## Crystals that contain sulfur compared by mean nearest-neighbour distance and formation energy

The rows hold 9 crystals that contain sulfur. Their mean nearest-neighbour distance and formation energy are calculated values, obtained with PBE+D3(BJ) in GPAW.

```
crystal            mean nearest-neighbour distance (Å)  formation energy (eV/atom)
Ta2Se3S (P3m1)                                   2.553                       -0.89
Ga4In4Se7S (P3m1)                                2.548                       -0.53
Zr2Pt2Se7S (P3m1)                                2.578                       -0.89
W3MoSe6S2 (Pm)                                   2.490                       -0.69
W2SeS3 (Pmn2_1)                                  2.427                       -0.86
Ga2Cu2Se3S (P3m1)                                2.386                       -0.19
Sb2Te2S (R3m)                                    2.894                       -0.17
Sb8Se3S (P3m1)                                   2.866                       -0.12
WMo3Se5S3 (Pm)                                   2.452                       -0.78
```

The 3 crystals that contain tungsten have a mean formation energy of -0.78 eV/atom. The others average -0.47 eV/atom. In this table the mean nearest-neighbour distance neither rises nor falls with the formation energy in any clear way.